Calculated effective hole mass, formation energy and volume per atom for crystals that contain sodium

The table below lists the effective hole mass, formation energy and volume per atom of 10 crystals that contain sodium, calculated with LDA in CP2K.

```json
[
  {"crystal": "Na2CdSe2", "structure": "Ibam", "hole mass (mₑ)": 0.38, "formation energy (eV/atom)": -0.86, "volume per atom (Å³)": 24.30},
  {"crystal": "Na2ZnSe2", "structure": "Ibam", "hole mass (mₑ)": 0.45, "formation energy (eV/atom)": -0.93, "volume per atom (Å³)": 22.07},
  {"crystal": "Na2MgSe2", "structure": "Ibam", "hole mass (mₑ)": 0.50, "formation energy (eV/atom)": -1.09, "volume per atom (Å³)": 24.49},
  {"crystal": "KNa5Sb2", "structure": "P3m1", "hole mass (mₑ)": 0.60, "formation energy (eV/atom)": -0.45, "volume per atom (Å³)": 29.56},
  {"crystal": "Na3I2Br", "structure": "P4/mmm", "hole mass (mₑ)": 0.67, "formation energy (eV/atom)": -1.52, "volume per atom (Å³)": 28.31},
  {"crystal": "NaLaTe2", "structure": "R-3m", "hole mass (mₑ)": 0.67, "formation energy (eV/atom)": -1.39, "volume per atom (Å³)": 32.58},
  {"crystal": "Na3BS3", "structure": "C2/c", "hole mass (mₑ)": 1.63, "formation energy (eV/atom)": -1.04, "volume per atom (Å³)": 19.26},
  {"crystal": "Na4GeO3", "structure": "Cc", "hole mass (mₑ)": 1.73, "formation energy (eV/atom)": -1.60, "volume per atom (Å³)": 14.34},
  {"crystal": "Na4PbO3", "structure": "Cc", "hole mass (mₑ)": 3.70, "formation energy (eV/atom)": -1.41, "volume per atom (Å³)": 16.16},
  {"crystal": "NaCoO2", "structure": "R-3m", "hole mass (mₑ)": 4.82, "formation energy (eV/atom)": -1.59, "volume per atom (Å³)": 8.89}
]
```

The upper end of the effective hole mass range was 4.82 mₑ, for NaCoO2. The lower end was 0.38 mₑ, for Na2CdSe2. A larger effective hole mass mostly went together with a lower formation energy. KNa5Sb2 and Na2ZnSe2 went against this trend. KNa5Sb2 had the larger effective hole mass of the two (0.60 mₑ against 0.45 mₑ), yet its formation energy was higher: −0.45 eV/atom against −0.93 eV/atom. A mean effective hole mass of 3.42 mₑ was found for the 3 crystals that contain oxygen, compared with 0.70 mₑ for the remainder.